Effective hole mass and minimum direct gap of single layers that contain selenium

This table lists the effective hole mass and minimum direct gap of 9 single layers that contain selenium. We calculate all values with r2SCAN in VASP 6.6.1. We take the crystal structures from relaxations carried out with PBEsol.

| crystal | hole mass (mₑ) | minimum direct gap (eV) |
|---|---|---|
| HfSn3Se6S2 | 0.52 | 0.610 |
| Zr3HfSe6S2 | 0.20 | 0.731 |
| Ti2Se3S | 0.48 | 0.734 |
| Sn2TeSe | 0.09 | 0.745 |
| Ge2TeSe | 0.10 | 0.827 |
| Zr3Se2S4 | 0.22 | 1.088 |
| Hf3Se2S4 | 0.21 | 1.227 |
| Sn3Se2S4 | 0.41 | 1.294 |
| W2Se3S | 0.44 | 1.828 |

HfSn3Se6S2 has the largest effective hole mass in the table, at 0.52 mₑ, and Sn2TeSe has the smallest, at 0.09 mₑ. We see no clear link between the minimum direct gap and the effective hole mass across this table. Nearly equal minimum direct gaps (0.731 eV for Zr3HfSe6S2, 0.734 eV for Ti2Se3S) go with clearly different effective hole masses (0.20 mₑ and 0.48 mₑ).